This data set lists the substitution energy and change in volume per atom of 10 point defects in crystals that contain niobium, all calculated with PBE+D3(BJ) in GPAW 26.7.0.

| crystal | crystal structure | defect | substitution energy (eV) | change in volume (%) |
|---|---|---|---|---|
| NbWSe4 | P-3m1 | Cl-doped, cell of 36 atoms | -1.02 | -0.4 |
| NbMoSe3S | P3m1 | Cl-doped, cell of 36 atoms | -0.57 | 0.0 |
| NbWTe2Se2 | P3m1 | Mo-doped, cell of 24 atoms | -0.52 | -0.1 |
| NbW3Se8 | Pmm2 | Mo-doped, cell of 24 atoms | -0.38 | -0.1 |
| NbWSe2S2 | P-6m2 | Mo-doped, cell of 24 atoms | -0.19 | 0.0 |
| NbS2 | P6_3/mmc | Ta-doped, cell of 24 atoms | -0.02 | 0.3 |
| NbSeS | P-6m2 | Ta-doped, cell of 24 atoms | -0.02 | 0.1 |
| Nb4TeSe7 | P3m1 | Ta-doped, cell of 36 atoms | 0.15 | 0.1 |
| NbWTeS3 | P3m1 | Se-doped, cell of 24 atoms | 0.59 | 1.7 |
| NbMo3Se8 | Imm2 | Bi-doped, cell of 24 atoms | 4.13 | 5.7 |

- Of all crystals in the table, Bi-doped NbMo3Se8 has the highest substitution energy (4.13 eV) and Cl-doped NbWSe4 the lowest (-1.02 eV).
- Crystals with a larger change in volume per atom mostly have a higher substitution energy as well, though not in every case.
- Not every pair follows the trend. Cl-doped NbMoSe3S, whose change in volume per atom is larger than that of Mo-doped NbW3Se8 (0.0 % versus -0.1 %), has a substitution energy of -0.57 eV, which is lower than the -0.38 eV found for Mo-doped NbW3Se8.

The defects are neutral, and their energies are for atoms exchanged with the pure elements.